# Density, volume per atom and band gap computed for crystals that contain silver

Below are density, volume per atom and band gap of 9 crystals that contain silver. All values were calculated with HSE06 using the unnamed code.

```
crystal	density (g/cm³)	volume per atom (Å³)	band gap (eV)
Ag3AsS4 (Pmn2_1)	4.74	23.05	1.65
Zr4Ti4Ag3Au (I4mm)	7.81	19.09	0.00
GaAgSe2 (I-42d)	5.54	25.13	1.39
Zr4Ti4Ag3Hg (I4mm)	7.71	19.40	0.00
Ag2Au (Cmcm)	12.92	17.68	0.00
ZnAg2SnS4 (I-42m)	4.72	23.23	1.40
MgCuAgSiSe4 (I-4)	4.72	23.73	1.85
InAg2Au (P4/mmm)	11.81	18.55	0.00
CaMgGaAgSe4 (I-4)	4.15	27.88	2.41
```

- As a rule, the entries with larger band gaps show lower densities.
- Ag3AsS4 and ZnAg2SnS4 go against this: Ag3AsS4 has the larger band gap (1.65 eV against 1.40 eV), yet its density is higher, 4.74 g/cm³ against 4.72 g/cm³.
- 3 entries contain gold. Their density averages 10.85 g/cm³, compared with 5.26 g/cm³ for the others.